**Outward shift of the neighbours and defect formation energy calculated for point defects in crystals that contain antimony**

The table below gives the outward shift of the neighbours and defect formation energy for 9 point defects in crystals that contain antimony. All values were obtained from PBEsol calculations carried out in VASP.

| crystal | crystal structure | defect | mean outward shift of neighbours (Å) | defect formation energy (eV) |
|---|---|---|---|---|
| SrHfSb2 | R-3m | Hf vacancy, cell of 27 atoms | -0.072 | 3.2 |
| AlGa5Sb6 | C222 | Al-on-Sb antisite (next to 1 Al and 3 Ga), cell of 24 atoms | -0.099 | 1.6 |
| Al2SbAs | R3m | Al vacancy (next to 1 As and 3 Sb), cell of 27 atoms | -0.375 | 2.2 |
| GaIn3Sb3As | Pmm2 | Ga vacancy, cell of 31 atoms | -0.204 | 2.2 |
| Li3Sb | P6_3/mmc | Li-on-Sb antisite, cell of 24 atoms | 0.086 | 4.7 |
| Ga2InSbAs2 | P3m1 | Ga-on-As antisite (next to 3 Ga and 1 In), cell of 24 atoms | -0.055 | 1.4 |
| Nb3Sb | Pm-3n | Sb-on-Nb antisite, cell of 32 atoms | 0.043 | 1.6 |
| Au5Sb | R32 | Sb-on-Au antisite (next to 9 Au and 3 Sb), cell of 24 atoms | 0.061 | 0.5 |
| Hf2GaSb3 | P-4m2 | Sb-on-Hf antisite, cell of 24 atoms | 0.105 | 3.1 |

The outward shift of the neighbours and the defect formation energy vary largely independently of one another in the present data. Among the crystals considered, the Li-on-Sb antisite in Li3Sb has the highest defect formation energy (4.7 eV), whereas the Sb-on-Au antisite in Au5Sb has the lowest defect formation energy (0.5 eV). All defects considered are neutral, with energies given for atoms exchanged with the pure elements.